# Band gap on the k-point mesh and formation energy of crystals of space group C2/m

The table below lists the band gap on the k-point mesh and formation energy of 11 crystals of space group C2/m, calculated with PBE+U in VASP. Zero stands for any gap under 0.1 eV. The mean atomic mass column does not come from the calculations but from the chemical formula.

| crystal | mean atomic mass (u) | gap on the k-point mesh (eV) | formation energy (eV/atom) |
|---|---|---|---|
| MgFeMo2O8 | 33 | 3.02 | -2.21 |
| Fe2As2O7 | 34 | 1.62 | -1.69 |
| Rb2Nb4Fe2O13 | 41 | 1.45 | -2.68 |
| Mn2Cu3SbO6 | 43 | 0.63 | -1.52 |
| V3Ag2SbO8 | 44 | 0.81 | -1.87 |
| CrCuPbO4 | 55 | 0.00 | -1.51 |
| BaTb2Co2O7 | 57 | 0.00 | -2.71 |
| Hf9MnO20 | 66 | 0.76 | -3.76 |
| Pr2Eu2Mg7Ge6 | 70 | 0.00 | -0.53 |
| Cr2Tl3SbO6 | 78 | 0.00 | -1.59 |
| Gd2Ge6Sn | 97 | 0.00 | -0.28 |

Taking the 3 crystals that contain iron on their own, their band gap on the k-point mesh averages 2.03 eV, against 0.28 eV for the rest. Crystals with a larger band gap on the k-point mesh mostly have a lower mean atomic mass. Compare Hf9MnO20 and CrCuPbO4: the band gap on the k-point mesh is larger for Hf9MnO20 (0.76 eV, against 0.00 eV), but the mean atomic mass is higher (66 u, against 55 u).